## Data for crystals that contain tungsten: Young's modulus and Debye temperature

Calculations with PET-MAD-S 1.6 in UPET 0.3.1 were performed for 15 crystals that contain tungsten, and the resulting Young's modulus and Debye temperature are collected in the table below.

<table>
<tr><th>crystal</th><th>structure</th><th>Young's modulus (GPa)</th><th>elastic Debye temperature (K)</th></tr>
<tr><td>WMoO4</td><td>P2_1/c</td><td>370.51</td><td>611</td></tr>
<tr><td>WMo2Si6</td><td>C222</td><td>334.60</td><td>596</td></tr>
<tr><td>KWN2F</td><td>P4/mmm</td><td>268.37</td><td>561</td></tr>
<tr><td>TiRu2WO8</td><td>P2/m</td><td>247.27</td><td>544</td></tr>
<tr><td>WSiGe</td><td>Cmmm</td><td>361.92</td><td>503</td></tr>
<tr><td>Ta2NbWO8</td><td>P2/m</td><td>270.52</td><td>492</td></tr>
<tr><td>TaWSi2Ge2</td><td>P4mm</td><td>334.83</td><td>490</td></tr>
<tr><td>WMoC</td><td>I-4m2</td><td>365.57</td><td>473</td></tr>
<tr><td>InWO4</td><td>Cmmm</td><td>231.13</td><td>469</td></tr>
<tr><td>WMo2</td><td>Fmmm</td><td>271.32</td><td>377</td></tr>
<tr><td>NbWAsC</td><td>Pmma</td><td>205.17</td><td>373</td></tr>
<tr><td>TiTaW6</td><td>Pmmm</td><td>252.88</td><td>314</td></tr>
<tr><td>Nb3AgPtW3</td><td>Pmmm</td><td>181.64</td><td>286</td></tr>
<tr><td>SrWO4</td><td>I4_1/amd</td><td>63.66</td><td>271</td></tr>
<tr><td>WSe3</td><td>ReO3 type</td><td>62.25</td><td>212</td></tr>
</table>

WMoO4 is found to have the highest Young's modulus in the table (370.51 GPa), while WSe3 has the lowest (62.25 GPa). For most entries, a higher Debye temperature is accompanied by a higher Young's modulus. KWN2F and WMoC run against this tendency. Although KWN2F has the higher Debye temperature (561 K, compared with 473 K for WMoC), its Young's modulus of 268.37 GPa is lower than the 365.57 GPa of WMoC.